Calculated quantities: change in volume per atom and substitution energy. Set: 8 point defects in crystals that contain nickel. Method: PBEsol. Program: VASP 6.6.1.

| crystal | crystal structure | defect | change in volume (%) | substitution energy (eV) |
|---|---|---|---|---|
| CdNi3C | Pm-3m | Ga-doped, cell of 40 atoms | -0.79 | -0.986 |
| NiSi3P4 | Fmm2 | Tl-doped, +0.75% biaxial strain in the (110) plane, cell of 32 atoms | 1.41 | 1.653 |
| YNiBi | half-Heusler | Se-doped, cell of 24 atoms | -1.47 | -0.078 |
| AlNi4As3 | P-6m2 | Sn-doped, cell of 32 atoms | 1.44 | 0.456 |
| NiS2 | Pa-3 | P-doped, cell of 24 atoms | -0.34 | -0.214 |
| Ni2SiO4 | spinel | Sb-doped, cell of 28 atoms | 5.40 | 4.943 |
| Ni4Si3Ge | R3 | Sb-doped, cell of 32 atoms | 2.50 | 1.580 |
| Ni3Sn | P6_3/mmc | Cd-doped, cell of 24 atoms | -0.03 | 1.193 |

- The largest value of change in volume per atom is found for Sb-doped Ni2SiO4, the smallest for Se-doped YNiBi. The two values are 5.40 % and -1.47 %.
- On the whole, change in volume per atom follows substitution energy. Entries with a higher substitution energy mostly show a larger change in volume per atom.
- Compare Tl-doped NiSi3P4 (substitution energy 1.653 eV, change in volume per atom 1.41 %) with Sn-doped AlNi4As3 (substitution energy 0.456 eV, change in volume per atom 1.44 %). Here the crystal with the higher substitution energy has the smaller change in volume per atom.
- The 3 crystals that contain silicon have a mean change in volume per atom of 3.10 %. The others have a mean of -0.24 %.

The defects carry no charge, and the pure elements serve as the reservoirs for exchanged atoms.